**Minimum optical phonon frequency, mean nearest-neighbour distance and formation energy across crystals of four elements**

What follows is a table of 15 crystals of four elements. The minimum optical phonon frequency, mean nearest-neighbour distance and formation energy in it were calculated at the LDA level with CP2K.

| crystal | structure | min. optical phonon at Γ (cm⁻¹) | mean nearest-neighbour distance (Å) | formation energy (eV/atom) |
|---|---|---|---|---|
| GaInCu2O4 | C2/m | 96 | 1.885 | −1.389 |
| Ga3SbAsP | P3m1 | 45 | 2.418 | −0.245 |
| Al4SbAs2P | P3m1 | 49 | 2.437 | −0.408 |
| GeSnTeSe | P4mm | 30 | 2.759 | −0.205 |
| Ca6SiBiN2 | Fm-3m | 58 | 2.575 | −1.019 |
| Ga4BiSb2P | I-4 | 55 | 2.477 | −0.144 |
| CdSnSeS | R3m | 72 | 2.781 | −0.462 |
| LaYGeI2 | R3m | 59 | 3.021 | −1.504 |
| Rb2Ge2Br3Cl3 | P-4m2 | −109 | 2.809 | −1.429 |
| ZrSnSe2S2 | P2/m | 32 | 2.592 | −0.939 |
| Bi2PICl2 | Pmn2_1 | 27 | 2.731 | −0.589 |
| ZrTiGe2O6 | P4mm | −183 | 1.963 | −2.476 |
| Al2GaInN4 | P-4m2 | 120 | 1.926 | −1.094 |
| Cs2GaInSe4 | I-42m | 50 | 2.715 | −0.925 |
| GaInAsN | P3m1 | 38 | 2.225 | 0.081 |

In this set, Al2GaInN4 has the highest minimum optical phonon frequency, 120 cm⁻¹, and ZrTiGe2O6 the lowest, −183 cm⁻¹. Minimum optical phonon frequency and mean nearest-neighbour distance don't seem to be connected in any obvious way here. The 4 crystals that contain germanium have a mean minimum optical phonon frequency of −51 cm⁻¹, and the rest have a mean of 58 cm⁻¹. The phonon frequencies are listed below. Where a value is negative, it stands for an imaginary frequency, which tells us that the structure is not stable in the form given here.